Listed below are the band gap, density and formation energy of 8 crystals that contain oxygen, as calculated with PBEsol in VASP. Mean atomic masses are derived from the formulas and do not come from the calculations.

```
crystal,mean atomic mass (u),band gap (eV),density (g/cm³),formation energy (eV/atom)
Ba2CaTi4PbO12 (I4/mmm),45,1.8,6.2,-3.009
ZrHfTiSnO8 (P2),47,3.2,5.9,-2.984
LaTiAlPbO6 (P4/nmm),52,1.6,7.5,-2.901
LiNb4O5F (P4/mmm),43,0.0,5.7,-2.336
CrMoO6 (P4/mmm),30,0.0,4.0,-1.598
BaZn3O4 (Cmmm),50,0.3,5.4,-1.569
Al2CO (R3m),20,0.0,3.0,-1.105
CdSn3O4 (Pm-3m),67,0.0,7.3,-0.938
```

As a tendency, density and mean atomic mass rise together. Entries with a higher density generally show a higher mean atomic mass. One exception is Ba2CaTi4PbO12: its density is higher than that of BaZn3O4 (6.2 g/cm³ against 5.4 g/cm³), yet its mean atomic mass is lower, at 45 u against 50 u.

The lower density of BaZn3O4, despite heavier atoms than in Ba2CaTi4PbO12, comes from the space each atom occupies. In BaZn3O4 this is 15.3 Å³, against 12.2 Å³ in Ba2CaTi4PbO12. At the top end of the density range stands LaTiAlPbO6 with 7.5 g/cm³. The bottom end is Al2CO with 3.0 g/cm³. Not all of the crystals here are known to be makeable, and calculations like these cannot show it. Some exist only on paper.